Here are the band gap and mean nearest-neighbour distance I calculated for 9 crystals of space group R3m that contain phosphorus, using RPBE as implemented in SIESTA.

```
crystal,band gap (eV),mean nearest-neighbour distance (Å)
AlInP2,1.4,2.4511
Ga3InP4,0.9,2.4371
Al2PN,0.0,2.0534
AlGa3P4,1.6,2.4106
Al5As3P2,1.6,2.4451
Al8As5P3,1.5,2.4496
GaIn3P4,0.4,2.5394
Al2AsP,1.5,2.4366
GaAlP2,1.7,2.4012
```

The mean nearest-neighbour distance and the band gap do not seem to be connected in any obvious way here. Among the crystals that contain arsenic, of which there are 3, the mean band gap comes to 1.5 eV. The other crystals have a mean of 1.0 eV. GaAlP2 comes out with the largest band gap in the table (1.7 eV), and Al2PN with the smallest band gap (0.0 eV). For Ga3InP4 and Al5As3P2 the mean nearest-neighbour distance is nearly the same, 2.4371 Å against 2.4451 Å, whereas the band gap differs markedly, 0.9 eV against 1.6 eV.